Crystals that contain gadolinium and their calculated volume per atom, net spin moment per atom and formation energy

For this part of the work we calculated the volume per atom, net spin moment per atom and formation energy of 9 crystals that contain gadolinium, using PBE+U as implemented in VASP 6.6.1, and the results are collected in the table below. We list the mean atomic mass only for reference, since it follows from the chemical formula and not from the calculations.

```
crystal,structure,volume per atom (Å³),net moment per atom (μB),mean atomic mass (u),formation energy (eV/atom)
BaGdSi4N7,P6_3mc,12.5,0.54,39,-1.42
Gd4Pt7Si2,Pbam,18.9,2.20,158,-1.08
Gd2Hf2O7,Fd-3m,13.5,1.27,71,-3.99
GdLuRu2C4,Pmma,13.6,0.88,73,-0.11
GdCo6Si6,P6/mmm,12.5,0.55,52,-0.53
Gd12Co6Sn,Im-3,25.0,4.47,124,-0.22
Gd3Ga5Pt2Ge4,Immm,19.5,0.00,107,-0.55
Gd3PtGe2,Pnma,24.4,3.70,135,-0.93
GdAg3Cl6,R-3,26.4,0.70,69,-1.55
```

Of all the entries, Gd12Co6Sn shows the largest net spin moment per atom, namely 4.47 μB, and Gd3Ga5Pt2Ge4 the smallest, namely 0.00 μB. There is a general tendency for the net spin moment per atom to be larger where the mean atomic mass is higher, even if not every crystal follows it. This tendency does not hold everywhere. Gd3Ga5Pt2Ge4 has a higher mean atomic mass than GdAg3Cl6 (107 u against 69 u), yet its net spin moment per atom of 0.00 μB is smaller than the 0.70 μB of GdAg3Cl6.